**Calculated net spin moment per atom, Fermi velocity and density of states near the Fermi level of crystals of space group Cmmm**

Below are calculated values of the net spin moment per atom, Fermi velocity and density of states near the Fermi level for 8 crystals of space group Cmmm. The method is r2SCAN, and the program is VASP. Before these calculations, the structures were relaxed with PBEsol. The mean atomic mass in the table was not calculated. It is taken from the formula.

| crystal | net moment per atom (μB) | mean atomic mass (u) | mean Fermi velocity (×10⁵ m/s) | DOS within 0.2 eV of the Fermi level (states/eV per atom) |
|---|---|---|---|---|
| NbMn | 1.02 | 74 | 4.61 | 1.07 |
| TaMn | 0.49 | 118 | 4.84 | 0.94 |
| Fe2NiPt | 1.73 | 91 | 4.90 | 0.58 |
| CoAg3 | 0.47 | 96 | 6.72 | 0.50 |
| MnW | 0.82 | 119 | 4.87 | 0.76 |
| CoCu | 0.88 | 61 | 4.53 | 0.64 |
| NbFe | 0.93 | 74 | 5.46 | 0.67 |
| FeCo | 2.29 | 57 | 5.62 | 0.51 |

The net spin moment per atom of FeCo is 2.29 μB, the largest in the table. The net spin moment per atom of CoAg3 is 0.47 μB, the smallest. The table shows an inverse link. A higher mean atomic mass mostly comes with a smaller net spin moment per atom. Fe2NiPt and CoCu go against this tendency. The mean atomic mass of Fe2NiPt is higher, 91 u against 61 u. Yet its net spin moment per atom is larger, 1.73 μB against 0.88 μB. If only the 3 crystals that contain iron are counted, the mean net spin moment per atom is 1.65 μB. The other crystals give a mean of 0.74 μB.